# Calculated mean nearest-neighbour distance, formation energy and minimum direct gap of crystals of three elements

Using GPAW 26.7.0 with revPBE+D3(BJ), the mean nearest-neighbour distance, formation energy and minimum direct gap were calculated for 9 crystals of three elements, and the results are gathered in the table.

```
crystal,mean nearest-neighbour distance (Å),formation energy (eV/atom),minimum direct gap (eV)
MgAl2C2 (P-3m1),2.09,-0.157,3.0
Al2SeS (P-6m2),2.38,-0.755,2.3
Ga2AsP (Pmn2_1),2.39,-0.301,1.0
Ga2SeS (P-6m2),2.41,-0.652,1.0
GaInSe2 (R3m),2.56,-0.493,0.4
MgCdTe2 (I-42d),2.76,-0.520,1.8
Cs2ClF (R-3m),3.23,-2.389,5.2
Cs2BrF (R-3m),3.27,-2.315,4.6
Cs2IF (R-3m),3.34,-2.202,3.8
```

In this set the formation energy and the mean nearest-neighbour distance pull in opposite directions: where the formation energy is higher, the mean nearest-neighbour distance is mostly smaller. Still, there are departures from the trend, such as GaInSe2 and Al2SeS. Here GaInSe2 has the higher formation energy, at −0.493 eV/atom against −0.755 eV/atom, while its mean nearest-neighbour distance is larger, at 2.56 Å against 2.38 Å. Of all entries, MgAl2C2 shows the highest formation energy, −0.157 eV/atom, and Cs2ClF the lowest, −2.389 eV/atom. For the series Cs2ClF −2.389 eV/atom, Cs2BrF −2.315 eV/atom, Cs2IF −2.202 eV/atom, where only one element changes down a group, the formation energy goes up at every step. Of the crystals in the table, 3 contain fluorine. Their mean formation energy is −2.302 eV/atom, against −0.480 eV/atom for the others.